Calculated maximum atomic spin moment and maximum gap near the Fermi level for zinc-doped crystals

For 9 zinc-doped crystals, maximum atomic spin moment and maximum gap near the Fermi level were calculated with HSE06, using VASP 6.6.1. The table gives the results. Before these calculations, all structures had been relaxed with r2SCAN.

```
crystal    crystal structure                             defect  max. spin moment of an atom (μB)  max. gap near the Fermi level (eV)
SiGe             zinc blende         Zn-doped, cell of 54 atoms                             0.136                                0.54
Ga3InSe4                   –  Zn-doped, sheet, cell of 32 atoms                             0.173                                1.50
In2CdO4               spinel         Zn-doped, cell of 56 atoms                             0.120                                1.90
Al5InN6                 P31m         Zn-doped, cell of 36 atoms                             0.404                                3.10
ScAl2GaN4                 Pm         Zn-doped, cell of 32 atoms                             0.220                                3.50
LaAlO3                  R-3c         Zn-doped, cell of 70 atoms                             0.125                                4.93
AlN                rock salt         Zn-doped, cell of 32 atoms                             0.061                                5.54
MgAl2O4               spinel         Zn-doped, cell of 56 atoms                             0.125                                5.68
YAlO3                   Pnma         Zn-doped, cell of 40 atoms                             0.179                                6.38
```

Across these crystals, maximum atomic spin moment does not follow maximum gap near the Fermi level in any clear way. Of all entries, Zn-doped YAlO3 shows the largest maximum gap near the Fermi level (6.38 eV) and Zn-doped SiGe the smallest (0.54 eV). Of the crystals listed, 6 contain aluminium. For them the maximum gap near the Fermi level averages 4.85 eV. The remaining crystals average 1.31 eV.